**A table of minimum direct gap and density for elemental crystals**

All of the numbers in the following table come from calculations with optB86b-vdW, run in VASP 6.6.1. They give the minimum direct gap and density of 10 elemental crystals.

```
crystal	minimum direct gap (eV)	density (g/cm³)
Se (P3_221)	0.522	5.2
Si (C2/m)	0.565	2.2
Si (Cmcm)	0.592	2.1
Si (P6_3/mmc)	1.062	2.3
Si (I-43m)	1.390	2.1
B (R-3m)	1.804	2.5
S (P3_221)	2.132	2.2
Si (diamond)	2.582	2.3
C (diamond)	5.604	3.5
Ne (fcc)	12.076	1.8
```

- If we sort the table by minimum direct gap, Ne comes out on top with 12.076 eV, and Se sits at the bottom with 0.522 eV.
- The minimum direct gap and the density do not seem to follow each other in any clear way for the crystals listed.
- Averaged over the 5 crystals that contain silicon, the minimum direct gap is 1.238 eV. For all the other crystals, the average is 4.428 eV.